### Crystals of space group P3m1, with formation energy, density of states near the Fermi level, mean nearest-neighbour distance and density

Listed: formation energy, density of states near the Fermi level, mean nearest-neighbour distance and density of 12 crystals of space group P3m1, computed with PBE in GPAW 26.7.0.

| crystal | formation energy (eV/atom) | DOS within 0.2 eV of the Fermi level (states/eV per atom) | mean nearest-neighbour distance (Å) | density (g/cm³) |
|---|---|---|---|---|
| Ti3Ge2SnC2 | 0.21 | 0.5 | 2.2307 | 5.083 |
| NbSi2Ge2C | 0.26 | 0.4 | 2.2144 | 5.329 |
| Zr2GeSn | -0.03 | 0.7 | 2.8401 | 6.481 |
| MoGeSnC | 0.75 | 0.4 | 2.1750 | 6.652 |
| Ni2Pd2Te2SeS | -0.21 | 0.6 | 2.5779 | 7.915 |
| MoSnPbC | 0.88 | 0.7 | 2.2657 | 8.434 |
| InCo2Cu | 0.36 | 0.8 | 2.5515 | 8.613 |
| AlWN2 | -0.56 | 0.7 | 1.9097 | 8.774 |
| TiTaCo | 0.04 | 1.4 | 2.6151 | 10.534 |
| TaWMoAs3 | -0.20 | 0.5 | 2.5779 | 11.283 |
| CuAgIrRu | 0.18 | 0.8 | 2.6589 | 13.211 |
| TaCoW | 0.28 | 1.2 | 2.6525 | 15.307 |

Where the density of states near the Fermi level is higher, the density is usually higher as well. Against this trend, the density of Zr2GeSn (6.481 g/cm³) is lower than that of TaWMoAs3 (11.283 g/cm³), even though the density of states near the Fermi level of Zr2GeSn (0.7 states/eV per atom) is higher than that of TaWMoAs3 (0.5 states/eV per atom). Averaged over the 4 crystals that contain germanium, the density is 5.886 g/cm³. Over the remaining crystals it is 10.509 g/cm³. Densities from PBE are usually slightly too low, since the volumes it gives are usually slightly larger than measured.